Calculated density and volume per atom for crystals of space group P-43m that contain phosphorus

Calculations with MACE-MPA-0 in MACE gave the density and volume per atom listed here. The table holds 12 crystals of space group P-43m that contain phosphorus. The mean atomic mass does not depend on the method. It follows from the formula.

| crystal | density (g/cm³) | mean atomic mass (u) | volume per atom (Å³) |
|---|---|---|---|
| Pr3BePSe4 | 5.12 | 87 | 28.04 |
| AlB3P4 | 2.85 | 23 | 13.35 |
| GaB3P4 | 3.49 | 28 | 13.46 |
| AlIn3P4 | 4.11 | 62 | 25.00 |
| Ga4AsP3 | 4.30 | 56 | 21.54 |
| InB3P4 | 3.81 | 34 | 14.79 |
| Mg3Cu3P4 | 3.54 | 39 | 18.16 |
| In4As3P | 5.14 | 89 | 28.87 |
| Ga3InP4 | 4.15 | 56 | 22.38 |
| Al4Sb3P | 3.85 | 63 | 27.18 |
| Cd4Cu4AsP3 | 6.41 | 73 | 18.82 |
| Al3BP4 | 2.42 | 27 | 18.50 |

Mean atomic mass and volume per atom tend to go together. Where the mean atomic mass is higher, the volume per atom is usually larger too. The tendency does not hold for InB3P4 and Al3BP4. The mean atomic mass is 34 u for InB3P4 and 27 u for Al3BP4. The volume per atom is 14.79 Å³ for InB3P4 and 18.50 Å³ for Al3BP4, so smaller for InB3P4. Now a series with one element going down a group: AlB3P4 13.35 Å³, GaB3P4 13.46 Å³, InB3P4 14.79 Å³. The volume per atom rises at each step. The volume per atom ranges from 13.35 Å³ for AlB3P4 to 28.87 Å³ for In4As3P.